**Computed gap between filled and empty levels and maximum atomic spin moment of cobalt-doped crystals that contain oxygen**

I ran PBEsol calculations in Quantum ESPRESSO for 8 cobalt-doped crystals that contain oxygen, and the table gives the gap between filled and empty levels and maximum atomic spin moment that came out of them.

| crystal | crystal structure | defect | gap between filled and empty levels (eV) | max. spin moment of an atom (μB) |
|---|---|---|---|---|
| NaCuO | I4/mmm | Co-doped, cell of 36 atoms | 0.64 | 1.661 |
| LiTaGeO5 | C2/c | Co-doped, cell of 32 atoms | 0.62 | 1.879 |
| Li2TaNbO6 | R3 | Co-doped, cell of 40 atoms | 0.57 | 1.950 |
| LiNO3 | R-3c | Co-doped, cell of 40 atoms | 0.56 | 1.969 |
| NaFeO2 | C2/m | Co-doped, cell of 32 atoms | 0.03 | 3.582 |
| ZnO | zinc blende | Co-doped, cell of 32 atoms | 0.00 | 2.334 |
| LiMnO2 | Pmmn | Co-doped, cell of 32 atoms | 0.00 | 2.922 |
| LiAlO2 | P3m1 | Co-doped, cell of 36 atoms | 0.00 | 2.413 |

As a tendency, the maximum atomic spin moment falls as the gap between filled and empty levels rises in this table. The tendency does not hold for Co-doped NaFeO2 and Co-doped ZnO. The gap between filled and empty levels of Co-doped NaFeO2 is 0.03 eV and that of Co-doped ZnO is 0.00 eV, but the maximum atomic spin moment of Co-doped NaFeO2, 3.582 μB, is larger than the 2.334 μB of Co-doped ZnO. The largest maximum atomic spin moment in the table belongs to Co-doped NaFeO2, at 3.582 μB, and the smallest to Co-doped NaCuO, at 1.661 μB.